**Computed maximum shift of a host atom, outward shift of the neighbours and defect formation energy for a set of point defects in crystals that contain arsenic**

We begin with a table of 7 point defects in crystals that contain arsenic. It shows the maximum shift of a host atom, outward shift of the neighbours and defect formation energy of each crystal, calculated in UPET with PET-OMat-S.

| crystal | crystal structure | defect | max. shift of a host atom (Å) | mean outward shift of neighbours (Å) | defect formation energy (eV) |
|---|---|---|---|---|---|
| Al2AsP | R3m | Al-on-P antisite (site 2 of 2), cell of 32 atoms | 0.202 | 0.171 | 3.82 |
| Ga3AlAs4 | P3m1 | Al-on-Ga antisite (site 2 of 3), cell of 32 atoms | 0.008 | -0.007 | -0.29 |
| Li2Zn2AsP | R3m | Li-on-Zn antisite (10-fold site), +1.2% biaxial strain in the (0001) plane, cell of 24 atoms | 0.072 | -0.016 | -0.25 |
| In4Sb3As | P-43m | As-on-In antisite, cell of 32 atoms | 0.069 | -0.035 | 1.13 |
| GaIn2As2P | P3m1 | P vacancy, cell of 23 atoms | 0.149 | -0.138 | 2.25 |
| GaIn2SbAs2 | Imm2 | Ga-on-Sb antisite, cell of 30 atoms | 0.185 | -0.144 | 1.29 |
| Ga2SbAs | Pmm2 | Sb vacancy (site 2 of 2), cell of 23 atoms | 0.663 | -0.170 | 2.29 |

When we compare maximum shift of a host atom and defect formation energy, we find that the two tend to rise together: a larger maximum shift of a host atom mostly goes with a higher defect formation energy. The tendency does not hold for every pair. Compare the Li-on-Zn antisite in Li2Zn2AsP and the As-on-In antisite in In4Sb3As: the Li-on-Zn antisite in Li2Zn2AsP has the larger maximum shift of a host atom (0.072 Å against 0.069 Å), while its defect formation energy is lower (-0.25 eV against 1.13 eV).